Table of net spin moment per atom and work function for films with (110) faces

Calculated values of net spin moment per atom and work function are tabulated for 14 films with (110) faces. The method is r2SCAN and the program VASP. Structural relaxation had been carried out beforehand with PBEsol.

| crystal | crystal structure | film | net moment per atom (μB) | work function (eV) |
|---|---|---|---|---|
| RaMo2(110) | – | 11 Å, Mo at the surface | 3.348 | 3.557 |
| Mn2FeNi(110) | P4/mmm | 4.0 Å | 2.865 | 4.111 |
| Fe(110) | bcc | 9.8 Å | 2.647 | 5.024 |
| MnPd(110) | CsCl type | 13.0 Å | 2.295 | 4.479 |
| MnCo(110) | CsCl type | 9.9 Å | 2.249 | 4.511 |
| MnFe2Ni3(110) | Pmmm | 8.1 Å | 1.905 | 4.784 |
| FePt(110) | – | 8 Å, Fe at the surface | 1.792 | 4.934 |
| Co4Rh(110) | I4/m | 7.9 Å | 1.723 | 4.287 |
| MnNiSb(110) | half-Heusler | 10.3 Å | 1.351 | 4.579 |
| MnRh2Sn(110) | Heusler | 4.4 Å | 1.192 | 4.562 |
| MnNi2Sb(110) | Heusler | 8.4 Å | 1.128 | 4.381 |
| MnAl2Cu(110) | P4/mmm | 4.0 Å | 0.888 | 4.412 |
| Ni(110) | fcc | 7.3 Å | 0.735 | 4.173 |
| NiCu(110) | C2/m | 4.7 Å | 0.282 | 4.237 |

At 3.348 μB, the net spin moment per atom of RaMo2(110) is the largest in the table. That of NiCu(110), 0.282 μB, is the smallest. No clear link between the net spin moment per atom and the work function can be seen here. Crystals that contain iron (4 of them) have an average net spin moment per atom of 2.302 μB, and the others one of 1.519 μB.